Table of volume per atom and density for crystals that contain lithium

Below you will find 6 crystals that contain lithium, each with its volume per atom and density as calculated in VASP with LDA.

| crystal | structure | volume per atom (Å³) | density (g/cm³) |
|---|---|---|---|
| Li5Zn3 | R-3m | 13.84 | 3.5 |
| Li2Pt | P6/mmm | 12.77 | 9.1 |
| Li3Pb | Fm-3m | 17.20 | 5.5 |
| LiNbO3 | R3c | 10.13 | 4.8 |
| Li3TeCl | Pm-3m | 25.72 | 2.4 |
| LiMg5 | P-6m2 | 20.85 | 1.7 |

There is a tendency for a larger volume per atom to go with a lower density. It is a tendency, not a strict rule. The tendency does not hold for Li2Pt and LiNbO3. Although Li2Pt has a larger volume per atom (12.77 Å³ against 10.13 Å³), its density (9.1 g/cm³) is higher than that of LiNbO3 (4.8 g/cm³). Li2Pt is denser than LiNbO3 even with its larger volume per atom. The whole explanation is atomic mass: the mean for Li2Pt is 69.65 u, for LiNbO3 it is 29.57 u. Density being mean atomic mass over volume per atom, the heavier atoms decide it.